# Band gaps across crystals that contain selenium

For 11 crystals that contain selenium, the band gaps were calculated with LDA, using the unnamed code. The results are collected in the table that follows. Mean atomic masses follow from the chemical formulas and are therefore not computed quantities.

| crystal | structure | mean atomic mass (u) | band gap (eV) |
|---|---|---|---|
| Na3HSe | Pm-3m | 29.8 | 2.9 |
| MgSe | zinc blende | 51.6 | 2.5 |
| SiSe2 | Ibam | 62.0 | 1.4 |
| ZnSe | P4/nmm | 72.2 | 1.3 |
| Ga2Se3 | Cc | 75.3 | 1.1 |
| In2Se3 | P6_1 | 93.3 | 0.9 |
| Pb2TeSe | R-3m | 155.2 | 0.4 |
| Cd2TeSe | P-4m2 | 107.8 | 0.3 |
| FeSe2 | Pnnm | 71.3 | 0.3 |
| PbSe2 | fluorite | 121.7 | 0.0 |
| PbSe | Pm-3m | 143.1 | 0.0 |

As a rule, though not without exceptions, the band gap falls as the mean atomic mass rises. The tendency does not hold everywhere. For In2Se3, the mean atomic mass is 93.3 u, above the 71.3 u of FeSe2, but the band gap of In2Se3, 0.9 eV, is larger than that of FeSe2, 0.3 eV. Pb2TeSe and PbSe2 form another exception: Pb2TeSe has the higher mean atomic mass (155.2 u against 121.7 u), yet its band gap of 0.4 eV is larger than the 0.0 eV of PbSe2.